# Calculated volume per atom and band gap of crystals of three elements

In what follows, 9 crystals of three elements are compared by their volume per atom and band gap, all calculated with PBE in the unnamed code.

<table>
<tr><th>crystal</th><th>structure</th><th>volume per atom (Å³)</th><th>band gap (eV)</th></tr>
<tr><td>MgCd3Se4</td><td>P-4m2</td><td>29.01</td><td>0.9</td></tr>
<tr><td>Cs2W3Sn</td><td>P6/mmm</td><td>53.63</td><td>0.0</td></tr>
<tr><td>ScAlN2</td><td>P3m1</td><td>11.48</td><td>3.0</td></tr>
<tr><td>Mg2CdS3</td><td>Cmc2_1</td><td>24.02</td><td>2.6</td></tr>
<tr><td>ZrPb2O3</td><td>P6/mmm</td><td>22.02</td><td>0.0</td></tr>
<tr><td>Cd3HgTe4</td><td>P-43m</td><td>36.42</td><td>0.2</td></tr>
<tr><td>Nb3CrGa</td><td>Pm-3m</td><td>21.43</td><td>0.0</td></tr>
<tr><td>Zr2Ta3O2</td><td>P4/mmm</td><td>16.88</td><td>0.0</td></tr>
<tr><td>Cd5Se3S2</td><td>R3m</td><td>28.21</td><td>0.6</td></tr>
</table>

In this table the band gap and the volume per atom show no clear relation.